Table of distance to the site's neighbours, density of states near the Fermi level and change in volume per atom for point defects in crystals that contain lithium

For 13 point defects in crystals that contain lithium, the distance to the site's neighbours, density of states near the Fermi level and change in volume per atom were calculated with PBE using VASP 6.6.1. The results are given in the table below.

| crystal | crystal structure | defect | mean distance to neighbours (Å) | DOS within 0.4 eV of the Fermi level (states/eV per atom) | change in volume (%) |
|---|---|---|---|---|---|
| Li2AgP | P6_3/mmc | 25% Cd | 2.9418 | 0.2 | 6.575 |
| LiPt2 | cubic Laves | 25% Bi | 3.2036 | 0.5 | 4.009 |
| LiPd3 | Cu3Au type | Pb-doped, cell of 32 atoms | 2.8384 | 0.9 | 2.748 |
| Li2AuP | P6_3/mmc | 25% Mg | 2.5805 | 0.1 | 1.444 |
| LiCuPd2 | Heusler | In-doped, cell of 32 atoms | 2.7037 | 0.3 | 1.232 |
| NaLiHg | P-6m2 | In-doped, cell of 36 atoms | 2.9981 | 0.4 | 0.908 |
| LiAg2AsO4 | I-42m | Cd-doped, cell of 32 atoms | 2.3181 | 0.1 | 0.845 |
| LiInMo3O8 | P3m1 | Ga-doped, cell of 26 atoms | 2.0153 | 0.1 | 0.554 |
| LiMg2Pt | R-3m | 12.5% Pd, +2% biaxial strain in the (111) plane | 2.8359 | 0.4 | 0.042 |
| NaLiPt4 | F-43m | Mg-doped, cell of 24 atoms | 3.1329 | 0.4 | -0.456 |
| Li3Au | Fm-3m | Pt-doped, cell of 32 atoms | 2.6580 | 0.3 | -1.391 |
| LiAg2Sn | Heusler | Rh-doped, cell of 32 atoms | 2.7928 | 0.3 | -1.532 |
| Li2PtSb | F-43m | Si-doped, cell of 32 atoms | 2.5330 | 0.3 | -2.135 |

The distance to the site's neighbours was largest for LiPt2 with 25% Bi (3.2036 Å) and smallest for Ga-doped LiInMo3O8 (2.0153 Å). When the crystals were compared pairwise, the one with the higher density of states near the Fermi level usually also had the larger distance to the site's neighbours. The trend was broken by Pb-doped LiPd3 and Mg-doped NaLiPt4: although the density of states near the Fermi level was higher for Pb-doped LiPd3 (0.9 states/eV per atom) than for Mg-doped NaLiPt4 (0.4 states/eV per atom), the distance to the site's neighbours of Pb-doped LiPd3 was smaller, at 2.8384 Å against 3.1329 Å.